### Table of band gap and electron affinity for films with (010) faces

Below are band gap and electron affinity of 17 films with (010) faces. All values were calculated in SIESTA with PBE.

| crystal | crystal structure | film | band gap (eV) | electron affinity (eV) |
|---|---|---|---|---|
| HfSn3O8(010) | Cmmm | 10.3 Å | 0.798 | 6.227 |
| Ga3AsP2(010) | Imm2 | 5.9 Å | 0.305 | 4.704 |
| Ga3Sb2P(010) | Imm2 | 6.3 Å | 0.154 | 4.571 |
| Mg2ZnCdO4(010) | Amm2 | 16.0 Å | 0.981 | 4.511 |
| Si2GeSnC2(010) | Cm | 6.9 Å | 0.233 | 4.415 |
| GaIn5As6(010) | Cm | 19.4 Å | 0.340 | 4.395 |
| AlGaIn3Sb3N2(010) | Cm | 6.0 Å | 0.259 | 4.225 |
| MgZn3O4(010) | Cm | 8.2 Å | 1.844 | 3.978 |
| Ga4SbAs2P(010) | Cm | 8.2 Å | 1.081 | 3.775 |
| Si2Ge(010) | Imma | 17.5 Å, H-capped | 0.776 | 3.639 |
| Ta2O5(010) | Cmmm | 6.5 Å | 1.780 | 3.544 |
| BaGa2As2(010) | P2_1/c | 15.2 Å | 0.573 | 3.394 |
| SiGe(010) | Amm2 | 9.9 Å, H-capped | 1.074 | 3.380 |
| Mg3CdO4(010) | Cm | 5.1 Å | 1.899 | 3.288 |
| Sn2Pb3S5(010) | C2/m | 4.2 Å | 1.606 | 3.084 |
| Sc2BiN3(010) | Immm | 9.6 Å | 1.445 | 1.976 |
| Y2ScNbO7(010) | Cm | 9.6 Å | 3.723 | 1.626 |

The largest electron affinity belongs to HfSn3O8(010), at 6.227 eV. The smallest electron affinity belongs to Y2ScNbO7(010), at 1.626 eV. As the electron affinity rises, the band gap mostly falls. The trend does not hold for HfSn3O8(010) and AlGaIn3Sb3N2(010). HfSn3O8(010) has the larger electron affinity, 6.227 eV against 4.225 eV, but its band gap is larger, 0.798 eV against 0.259 eV. For the 3 crystals that contain tin, the electron affinity averages 4.575 eV. The remaining crystals average 3.643 eV.